## Maximum atomic spin moments of crystals of three elements

We calculated the maximum atomic spin moments of 11 crystals of three elements with LDA, using GPAW 26.7.0, and list them in the table. All structures had been relaxed with r2SCAN before the properties were calculated with a different method. Only the mean atomic mass is not a calculated result. It is obtained from the formula.

```
crystal,structure,max. spin moment of an atom (μB),mean atomic mass (u)
FePO4,Cmcm,3.72,25.14
FePO4,P3_121,3.85,25.14
FePO4,P6_422,3.85,25.14
NaCrS2,R-3m,2.74,34.78
Sr2VO4,I4/mmm,0.68,41.45
Mn4Ga5Ni,P4/mmm,2.44,62.71
KFeSe2,C2/c,2.75,63.22
MnNi6Sn,Fm-3m,3.07,65.73
Hf4CrN5,I4/m,2.11,83.60
K3MoI6,Fm-3m,2.26,97.46
CsNiI3,P6_3/mmc,1.18,114.46
```

On the whole, the maximum atomic spin moment is smaller where the mean atomic mass is higher, although the rule is not strict. One exception is MnNi6Sn, which has a higher mean atomic mass than Sr2VO4 (65.73 u against 41.45 u) but a larger maximum atomic spin moment (3.07 μB against 0.68 μB). The mean maximum atomic spin moment is 3.81 μB for the 3 crystals that contain phosphorus and 2.15 μB for those that do not.